For this exercise I calculated the change in volume per atom, distance to the site's neighbours and density of states near the Fermi level of 14 copper-doped crystals with PBEsol, running the unnamed code, and collected the results in the table below.

```
crystal    crystal structure                                                                defect  change in volume (%)  mean distance to neighbours (Å)  DOS within 0.4 eV of the Fermi level (states/eV per atom)
Cr3Rh                  Pm-3n                                            Cu-doped, cell of 32 atoms                −0.771                            2.500                                                        1.3
FeNi6Pt                Fm-3m                                            Cu-doped, cell of 32 atoms                −0.107                            2.530                                                        1.2
MnNi3             Cu3Au type                                            Cu-doped, cell of 32 atoms                 0.378                            2.493                                                        1.1
MgSc               CsCl type                                            Cu-doped, cell of 32 atoms                −1.883                            2.899                                                        1.1
Zr2Fe                 I4/mcm                                            Cu-doped, cell of 24 atoms                 0.491                            2.744                                                        1.1
Fe2B                  I4/mcm                                            Cu-doped, cell of 24 atoms                 0.487                            2.472                                                        0.9
VIr3                  I4/mmm                                            Cu-doped, cell of 32 atoms                −0.390                            2.687                                                        0.8
Nb3Au2                I4/mmm                                            Cu-doped, cell of 25 atoms                −1.102                            2.967                                                        0.6
NiTe               NiAs type  Cu-doped, +0.5% biaxial strain in the (0001) plane, cell of 32 atoms                 0.363                            2.665                                                        0.6
Ta2Si                 I4/mcm                                            Cu-doped, cell of 24 atoms                −0.175                            2.588                                                        0.6
TiAg                  P4/nmm                                            Cu-doped, cell of 32 atoms                −0.911                            2.838                                                        0.6
SrGa2NiPt             P4/nmm                                            Cu-doped, cell of 30 atoms                 0.486                            2.442                                                        0.5
ThNi2B2C              I4/mmm                                            Cu-doped, cell of 30 atoms                 0.569                            2.143                                                        0.5
CdSe               rock salt                                            Cu-doped, cell of 32 atoms                −0.679                            2.661                                                        0.2
```

On the whole, change in volume per atom falls as distance to the site's neighbours rises in this table, though not in every case. Among the exceptions I count Cu-doped Zr2Fe and Cu-doped Cr3Rh. Here the crystal with the larger distance to the site's neighbours, Cu-doped Zr2Fe (2.744 Å against 2.500 Å), has the larger change in volume per atom (0.491 % against −0.771 %). Averaged over the 5 crystals that contain nickel, the change in volume per atom is 0.338 %, against −0.548 % for the rest.